**Calculated density of states near the Fermi level and mean nearest-neighbour distance for crystals that contain tin**

Listed below are 12 crystals that contain tin with their density of states near the Fermi level and mean nearest-neighbour distance. All values were calculated with r2SCAN in VASP.

```
crystal	DOS within 0.2 eV of the Fermi level (states/eV per atom)	mean nearest-neighbour distance (Å)
InW6Sn (Pm-3)	0.51	2.632
Cu2AgSn (Heusler)	0.21	2.730
Ni3Cu3Sn2 (Pmm2)	0.49	2.582
Nb6GaSn (Pm-3)	1.46	2.637
Cu3Pd3Sn2 (R-3m)	0.29	2.653
MnCo2Sn (Heusler)	0.43	2.579
NiCuPdSn (Pmmm)	0.41	2.668
InCuAg4Sn2 (Pm)	0.29	2.778
Mg3SnTe2Se2 (Pmmm)	0.04	2.872
GaSn (Aem2)	0.37	2.690
Ag2PdSn (Pm)	0.36	2.856
Cu2PdSn (F-43m)	0.30	2.683
```

Of all crystals listed, Mg3SnTe2Se2 has the largest mean nearest-neighbour distance, at 2.872 Å, and MnCo2Sn the smallest, at 2.579 Å. The density of states near the Fermi level and the mean nearest-neighbour distance broadly run in opposite directions: the crystals with a higher density of states near the Fermi level mostly have a smaller mean nearest-neighbour distance. Against this tendency, Nb6GaSn has a higher density of states near the Fermi level than MnCo2Sn (1.46 states/eV per atom against 0.43 states/eV per atom) and still a larger mean nearest-neighbour distance (2.637 Å against 2.579 Å).